# Table of bulk modulus, refractive index and Debye temperature for crystals that contain aluminium

The table lists the bulk modulus, refractive index and Debye temperature of 12 crystals that contain aluminium, which we calculate with PBEsol in the unnamed code.

| crystal | structure | bulk modulus (GPa) | long-wavelength refractive index | elastic Debye temperature (K) |
|---|---|---|---|---|
| Li2Al2Te3Se | C2 | 31.9 | 2.5 | 203.90 |
| Al3As2P | P3m1 | 76.8 | 3.0 | 420.10 |
| AlGaInP3 | Imm2 | 79.0 | 3.2 | 391.33 |
| Al4GaP5 | R3m | 86.5 | 3.0 | 505.16 |
| YScAlGaN4 | Cm | 91.3 | 2.9 | 555.22 |
| Al2GaInS6 | R3 | 93.8 | 2.9 | 415.50 |
| Al4SeC2S | I-4 | 111.2 | 2.7 | 588.35 |
| YScAlGaN4 | Pm | 148.6 | 2.5 | 425.57 |
| ScAl2InN4 | P3m1 | 164.6 | 2.4 | 541.03 |
| ZrTiAl4O10 | Amm2 | 180.8 | 2.0 | 710.01 |
| ScAl3Ga2N6 | Cm | 184.1 | 2.4 | 664.33 |
| Ca2TaAlO6 | Fm-3m | 187.8 | 2.1 | 648.79 |

As a tendency, the table pairs a higher bulk modulus with a lower refractive index. The tendency does not hold for Al4GaP5 and Li2Al2Te3Se. Although Al4GaP5 has the higher bulk modulus of the two, 86.5 GPa against 31.9 GPa, its refractive index of 3.0 is higher than the 2.5 of Li2Al2Te3Se. The refractive index is highest for AlGaInP3, at 3.2, and lowest for ZrTiAl4O10, at 2.0.